**Table of band gaps for crystals of space group P4/mmm that contain oxygen**

This table gives calculated band gaps for 15 crystals of space group P4/mmm that contain oxygen. The method is WC, and the calculations were done in FLEUR. The crystal structures were relaxed beforehand with PBE. The mean atomic mass comes from the formula alone, not from the calculations.

\begin{tabular}{lrr}
\hline
crystal & band gap (eV) & mean atomic mass (u) \\
\hline
Ba2ZrHfO6 & 3.22 & 64.04 \\
LuYAl2O6 & 2.88 & 41.38 \\
Ba2HfTiO6 & 2.27 & 59.70 \\
ZrHfPb2O6 & 2.26 & 78.01 \\
LiZr2BiO6 & 1.76 & 49.44 \\
NbGaPb2O6 & 1.26 & 67.30 \\
LiZr2AsO6 & 0.43 & 36.03 \\
Ba2HfPbO6 & 0.15 & 75.63 \\
Ba3Hf2TaO9 & 0.00 & 72.93 \\
MnPtO2 & 0.00 & 70.50 \\
Nb3GeO8 & 0.00 & 39.95 \\
BaSnSO2 & 0.00 & 64.02 \\
YCd4PO4 & 0.00 & 63.35 \\
NbSnPb2O6 & 0.00 & 72.20 \\
CaRuTeO2 & 0.00 & 60.15 \\
\hline
\end{tabular}

Between the mean atomic mass and the band gap, this table shows no clear connection. The 4 crystals that contain zirconium have a mean band gap of 1.92 eV. For the others, the mean is 0.60 eV.